### Calculated longitudinal speed of sound, Young's modulus, elastic constant C11 and Poisson's ratio of crystals of space group P-4m2 that contain oxygen

Calculations with PET-OMat-S in UPET 0.3.1 give the longitudinal speed of sound, Young's modulus, elastic constant C11 and Poisson's ratio of the 9 crystals of space group P-4m2 that contain oxygen listed here.

```
crystal        longitudinal speed of sound (km/s)  Young's modulus (GPa)  C11 (GPa)  Poisson's ratio
CaCdO2                                       4.96                     54     123.87           0.3898
HfVRu2O8                                     6.02                    116     283.76           0.3849
CdCuO2                                       4.59                     82     226.85           0.3712
Hf4TiSi2GeO16                                6.84                    225     371.33           0.3201
BiVO4                                        6.23                    215     313.57           0.3192
Gd2O3                                        4.70                    113     171.63           0.3168
HfNbO4                                       5.50                    183     344.49           0.3095
Zr2HfWO8                                     6.11                    242     377.82           0.2836
ZrHf2WO8                                     5.76                    247     382.45           0.2793
```

Of the crystals in the table, ZrHf2WO8 has the highest elastic constant C11 at 382.45 GPa, and CaCdO2 has the lowest, at 123.87 GPa. On the whole, the Young's modulus and the elastic constant C11 rise together: where the Young's modulus is higher, the elastic constant C11 is mostly higher too. BiVO4 and HfNbO4 go against this tendency. The Young's modulus of BiVO4 is higher (215 GPa against 183 GPa), while its elastic constant C11 is lower: 313.57 GPa against 344.49 GPa.